This table gives the minimum direct gaps of 12 crystals that contain yttrium. The values are results of calculations with rSCAN in VASP 6.6.1. Before these calculations, all structures were relaxed with PBEsol. The mean atomic mass is not a result of the calculations. It follows directly from the formula.

| crystal | mean atomic mass (u) | minimum direct gap (eV) |
|---|---|---|
| YSc3AlN5 (I4mm) | 32.1 | 0.492 |
| YScAlN3 (P2/c) | 33.8 | 0.778 |
| YSc3GaN5 (Cm) | 36.4 | 1.593 |
| YAl3N4 (Pm-3m) | 28.2 | 2.163 |
| YGaN2 (P-4m2) | 46.7 | 2.211 |
| Y2ScBN4 (Cm) | 36.2 | 2.236 |
| YNbO4 (Cmmm) | 41.0 | 2.856 |
| LaYSc2O6 (Fm-3m) | 41.4 | 2.980 |
| YVO4 (I4_1/a) | 34.0 | 3.054 |
| Y2SO2 (P-3m1) | 48.4 | 3.815 |
| LaYAl2O6 (I-42m) | 37.8 | 4.209 |
| YCl3 (P6_3/m) | 48.8 | 4.564 |

Among these crystals, the minimum direct gap of YCl3 is largest, namely 4.564 eV. That of YSc3AlN5 is smallest, namely 0.492 eV. A trend is visible. Crystals with a higher mean atomic mass mostly show a larger minimum direct gap. YGaN2 is an exception. Its mean atomic mass is higher than that of YVO4 (46.7 u against 34.0 u). Yet its minimum direct gap, 2.211 eV, is smaller than that of YVO4, 3.054 eV. The crystals YScAlN3 and YVO4 have almost equal mean atomic mass (33.8 u and 34.0 u). Yet their minimum direct gap is clearly different (0.778 eV and 3.054 eV). The mean minimum direct gap is 1.579 eV among the 6 crystals that contain nitrogen. It is 3.580 eV among all other entries.